The 8 films that contain nitrogen in the table come with their work function and density of states near the Fermi level. These are LDA results from GPAW. We did not relax the structures again here. They had already been relaxed with PBE.

```
crystal         crystal structure                    film  work function (eV)  DOS within 0.2 eV of the Fermi level (states/eV per atom)
Zr2HfN3(001)               I4/mmm                  20.6 Å                 2.5                                                        0.3
Ti2NbN3(010)                 Immm                   6.5 Å                 3.4                                                        0.4
HfN(110)                rock salt                   9.6 Å                 3.8                                                        0.4
Nb3CN2(001)                  Immm                   9.5 Å                 3.8                                                        0.5
TaNbN2(010)                     –  12 Å, N at the surface                 4.2                                                        0.4
Ta2N(10-10)             CdI2 type                   8.1 Å                 4.2                                                        0.6
Mo2N(11-20)                  R-3m                   7.3 Å                 4.5                                                        0.9
Ta2Nb2PN3(010)                  –  12 Å, P at the surface                 5.1                                                        0.5
```

Crystals with a larger work function mostly have a higher density of states near the Fermi level as well. An example against the trend: TaNbN2(010) has a work function of 4.2 eV, Nb3CN2(001) one of 3.8 eV. The density of states near the Fermi level of TaNbN2(010) is 0.4 states/eV per atom, which is lower than 0.5 states/eV per atom for Nb3CN2(001). The work function ranges from 2.5 eV for Zr2HfN3(001) to 5.1 eV for Ta2Nb2PN3(010).